### Electron affinity and minimum direct gap of sheets that contain selenium

The values in the table were obtained from PBEsol calculations in GPAW and cover the electron affinity and minimum direct gap of 16 sheets that contain selenium. All structures used here had first been relaxed with PBE+D3(BJ).

| crystal | form | electron affinity (eV) | minimum direct gap (eV) |
|---|---|---|---|
| MoSeS | 2 layers | 3.776 | 1.64 |
| WMoSe2S2 | single layer | 3.789 | 1.73 |
| WMoSe4 | 2 layers | 3.968 | 1.29 |
| Al2SeS | single layer | 4.061 | 2.61 |
| LiHf2CuSe5 | single layer | 4.276 | 0.31 |
| Sc2CdSe4 | parallel, Se over Se | 4.325 | 1.33 |
| InSe | parallel, Se over a hollow | 4.463 | 1.07 |
| Pt2Se3S | single layer | 4.609 | 0.76 |
| Bi2TeSe2 | 2 layers | 4.662 | 0.70 |
| PtSe2 | 2 layers | 4.664 | 0.75 |
| PtSnSe4 | 2 layers | 4.717 | 0.88 |
| BiSbTeSe2 | 2 layers | 4.830 | 0.53 |
| Hf3Se2S4 | 2 layers | 5.199 | 0.83 |
| Zr2HfSe6 | 2 layers | 5.258 | 0.39 |
| Hf2Se3S | 3 layers | 5.267 | 0.35 |
| ZrHf2Se6 | 3 layers | 5.288 | 0.29 |

The minimum direct gap ranged from 0.29 eV for ZrHf2Se6 to 2.61 eV for Al2SeS, so these two crystals had the smallest and the largest minimum direct gap in the set. Crystals with a larger electron affinity mostly had a smaller minimum direct gap. Hf3Se2S4 did not follow this tendency. Its electron affinity was larger than that of LiHf2CuSe5 (5.199 eV against 4.276 eV), yet its minimum direct gap was larger, at 0.83 eV against 0.31 eV. LiHf2CuSe5 and Sc2CdSe4 had nearly the same electron affinity (4.276 eV and 4.325 eV) but a clearly different minimum direct gap: 0.31 eV against 1.33 eV.